# Crystals that contain calcium: formation energy, density and volume per atom

The table gives calculated values for 12 crystals that contain calcium. It shows the formation energy, density and volume per atom. We used SevenNet-l3i5 in SevenNet for all of them.

\begin{tabular}{lrrrr}
\hline
crystal & structure & formation energy (eV/atom) & density (g/cm³) & volume per atom (Å³) \\
\hline
KCaCl3 & cubic perovskite & -2.2482 & 2.0 & 31.6 \\
Ca3Hg2 & P4/mbm & -0.4694 & 5.6 & 30.9 \\
CaSe & rock salt & -2.0226 & 3.7 & 26.6 \\
Na5SrCaP3 & I-4m2 & -0.5365 & 2.1 & 26.3 \\
Ca6SiSnO2 & Fm-3m & -1.5458 & 3.2 & 21.9 \\
CaAg2Ge2 & I4/mmm & -0.3133 & 6.3 & 21.0 \\
CaHf2PbO6 & P4mm & -2.9302 & 8.1 & 14.3 \\
SrCaHfSnO6 & F-43m & -2.7335 & 6.3 & 13.8 \\
SrCaTa2O6 & Imm2 & -2.8398 & 7.5 & 13.0 \\
CaSc2SnO6 & R3 & -2.8657 & 4.5 & 12.8 \\
CaTiO3 & R3m & -3.0924 & 3.8 & 12.0 \\
Ca2TaGaO6 & I4/m & -2.7383 & 5.9 & 11.9 \\
\hline
\end{tabular}

Crystals with a larger volume per atom mostly have a higher formation energy as well. This is a trend, not a strict rule. KCaCl3 does not fit the trend when compared with CaAg2Ge2. It has the larger volume per atom of the two (31.6 Å³ and 21.0 Å³). However, its formation energy is lower (-2.2482 eV/atom and -0.3133 eV/atom). For volume per atom, CaSe and Na5SrCaP3 are almost equal (26.6 Å³ and 26.3 Å³). For formation energy, they are clearly apart (-2.0226 eV/atom and -0.5365 eV/atom).